## Crystals that contain titanium, calculated refractive index, elastic constant C12 and Debye temperature

Calculated refractive index, elastic constant C12 and Debye temperature for 19 crystals that contain titanium. Method PBE, program VASP 6.6.1.

\begin{tabular}{lrrr}
\hline
crystal & long-wavelength refractive index & C12 (GPa) & elastic Debye temperature (K) \\
\hline
TiO2 (P4\_2/mnm) & 2.815 & 169 & 772.8 \\
CaTiO3 (cubic perovskite) & 2.508 & 97 & 755.5 \\
SrTiO3 (cubic perovskite) & 2.521 & 98 & 669.0 \\
NaLaTi2O6 (Fm-3m) & 2.568 & 106 & 655.0 \\
BaSr2Ti3O9 (P-3m1) & 2.545 & 96 & 638.3 \\
LiLaTi2O6 (P4/mmm) & 2.518 & 87 & 617.2 \\
TiGeO3 (cubic perovskite) & 3.107 & 116 & 609.5 \\
SrTi2SnO6 (Fm-3m) & 2.804 & 109 & 607.0 \\
TiO2 (I4\_1/amd) & 2.591 & 146 & 564.8 \\
BaSr2TiSn2O9 (P-3m1) & 2.207 & 88 & 533.8 \\
Ba2HfTiO6 (Fm-3m) & 2.344 & 95 & 517.9 \\
Sr2HfTiO6 (P4mm) & 2.207 & 102 & 511.8 \\
ZrTiPb2O6 (P4/mmm) & 2.737 & 118 & 450.9 \\
Ba2SrTi3O9 (P3m1) & 2.378 & 68 & 390.4 \\
TiGe2SnO6 (R3m) & 2.407 & 120 & 376.9 \\
TiGeO4 (F-43m) & 1.629 & 88 & 367.9 \\
SrTi2PbO6 (I4mm) & 2.506 & 72 & 367.4 \\
TiO2 (P6\_222) & 1.912 & 59 & 315.9 \\
HfTiPb2O6 (P4mm) & 2.504 & 75 & 310.2 \\
\hline
\end{tabular}

Crystals with a higher elastic constant C12 mostly have a higher refractive index as well. Sr2HfTiO6 and LiLaTi2O6 go against the trend. Elastic constant C12: 102 GPa and 87 GPa. Refractive index: 2.207 and 2.518, so the refractive index of Sr2HfTiO6 is lower. One more deviation concerns TiGe2SnO6 and BaSr2Ti3O9. Of the two, TiGe2SnO6 has the higher elastic constant C12, 120 GPa to 96 GPa. Its refractive index (2.407) is nevertheless lower than that of BaSr2Ti3O9 (2.545). LiLaTi2O6 and TiGeO4 match closely in elastic constant C12 (87 GPa vs 88 GPa) while differing in refractive index (2.518 vs 1.629).

The results do not establish that all these crystals can be prepared. Several may exist only on paper.